The table below lists surface energy, maximum atomic spin moment and density of states near the Fermi level for 6 films that contain platinum, all calculated with PBE in Quantum ESPRESSO 7.5.

| crystal | crystal structure | film | surface energy (J/m²) | max. spin moment of an atom (μB) | DOS within 0.2 eV of the Fermi level (states/eV per atom) |
|---|---|---|---|---|---|
| Fe2NiPt3(001) | P2/m | 19.8 Å | 1.816 | 3.2 | 1.0 |
| Fe2Ni9Pt(0001) | P-3m1 | 18.6 Å | 2.122 | 3.1 | 1.1 |
| Ni2Pt(100) | Immm | 6.7 Å | 2.059 | 0.9 | 1.6 |
| FeNi2Pt(11-20) | P-6m2 | 5.3 Å | 1.995 | 3.0 | 1.2 |
| MnPt3(111) | Cu3Au type | 4.5 Å | 1.647 | 4.0 | 1.2 |
| CoPt(11-20) | R-3m | 8.1 Å | 2.006 | 2.1 | 1.3 |

For the density of states near the Fermi level, the extremes are Ni2Pt(100) (1.6 states/eV per atom) and Fe2NiPt3(001) (1.0 states/eV per atom). As a rule, crystals with a higher density of states near the Fermi level here have a smaller maximum atomic spin moment, though not every pair follows it. Look at MnPt3(111) and Fe2Ni9Pt(0001) to see that the rule is not strict: MnPt3(111) has a higher density of states near the Fermi level (1.2 states/eV per atom against 1.1 states/eV per atom), but a larger maximum atomic spin moment (4.0 μB against 3.1 μB).